**Films with (110) faces: ionisation energy and minimum direct gap**

This table gives calculated ionisation energy and minimum direct gap for 10 films with (110) faces. The calculations used HSE06+D3(BJ) and were run in VASP. The crystal structures were relaxed beforehand with r2SCAN.

| crystal | crystal structure | film | ionisation energy (eV) | minimum direct gap (eV) |
|---|---|---|---|---|
| Ca2AuN(110) | Cmcm | 10.3 Å | 2.7 | 0.4 |
| CdSnAs2(110) | I-42d | 6.5 Å | 5.4 | 1.1 |
| BeSnAs2(110) | I-42d | 15.8 Å | 5.3 | 1.3 |
| CdGeAs2(110) | I-42d | 8.4 Å | 5.4 | 1.4 |
| InAs(110) | zinc blende | 6.4 Å | 5.3 | 1.5 |
| CdO(110) | zinc blende | 9.0 Å | 6.5 | 1.6 |
| LiGe2N3(110) | Cmc2_1 | 4.8 Å | 6.1 | 3.4 |
| MgO(110) | zinc blende | 11.4 Å | 6.6 | 4.6 |
| RbKIBr(110) | P4/mmm | 6.9 Å | 6.5 | 5.1 |
| Li2ClF(110) | P4/mmm | 16.5 Å | 8.6 | 7.6 |

The range of ionisation energy runs from 2.7 eV for Ca2AuN(110) up to 8.6 eV for Li2ClF(110). On the whole, the minimum direct gap and the ionisation energy rise together, though not in every case. InAs(110) and CdSnAs2(110) are an exception. InAs(110) has a larger minimum direct gap than CdSnAs2(110) (1.5 eV and 1.1 eV), but a lower ionisation energy (5.3 eV and 5.4 eV).